# Formation energy and minimum direct gap across crystals that contain zirconium

For 17 crystals that contain zirconium we calculated the formation energy and minimum direct gap with PBE+D3(BJ) in the unnamed code, and the table collects those values.

```json
[
  {"crystal": "ZrO2 (CdI2 type)", "formation energy (eV/atom)": -3.2083, "minimum direct gap (eV)": 4.4},
  {"crystal": "MgZrO3 (P4mm)", "formation energy (eV/atom)": -2.8075, "minimum direct gap (eV)": 2.9},
  {"crystal": "SrZrBr2O2 (P4mm)", "formation energy (eV/atom)": -2.7117, "minimum direct gap (eV)": 2.2},
  {"crystal": "ZrHf2S6 (C2/m)", "formation energy (eV/atom)": -1.6882, "minimum direct gap (eV)": 0.9},
  {"crystal": "Zr3Hf2S10 (C2/m)", "formation energy (eV/atom)": -1.6836, "minimum direct gap (eV)": 0.8},
  {"crystal": "ZrHf3Se3S5 (Cm)", "formation energy (eV/atom)": -1.5513, "minimum direct gap (eV)": 0.5},
  {"crystal": "Zr4Se3S5 (Pm)", "formation energy (eV/atom)": -1.5509, "minimum direct gap (eV)": 0.5},
  {"crystal": "ZrSeS (P3m1)", "formation energy (eV/atom)": -1.5127, "minimum direct gap (eV)": 1.2},
  {"crystal": "Zr3Se4S2 (P-3m1)", "formation energy (eV/atom)": -1.4559, "minimum direct gap (eV)": 0.9},
  {"crystal": "Zr3Se4S2 (C2/m)", "formation energy (eV/atom)": -1.4537, "minimum direct gap (eV)": 1.0},
  {"crystal": "ZrHf2Se4S2 (Cm)", "formation energy (eV/atom)": -1.4494, "minimum direct gap (eV)": 0.6},
  {"crystal": "Zr2TiSnN4Cl4 (Fmm2)", "formation energy (eV/atom)": -1.3588, "minimum direct gap (eV)": 1.3},
  {"crystal": "ZrHf2Se6 (P-3m1)", "formation energy (eV/atom)": -1.3333, "minimum direct gap (eV)": 1.0},
  {"crystal": "Zr3SnSe7S (P3m1)", "formation energy (eV/atom)": -1.1392, "minimum direct gap (eV)": 0.9},
  {"crystal": "ZrSnS4 (P-3m1)", "formation energy (eV/atom)": -1.1114, "minimum direct gap (eV)": 1.5},
  {"crystal": "ZrSn2Se3S3 (P3m1)", "formation energy (eV/atom)": -0.7997, "minimum direct gap (eV)": 1.1},
  {"crystal": "Zr2Cd2P3Cl3 (C2/m)", "formation energy (eV/atom)": -0.7982, "minimum direct gap (eV)": 0.8}
]
```

Averaged over the 3 crystals that contain oxygen, the minimum direct gap is 3.2 eV, while the others come to 0.9 eV. Knowing the minimum direct gap of a crystal in this table doesn't really tell you much about its formation energy.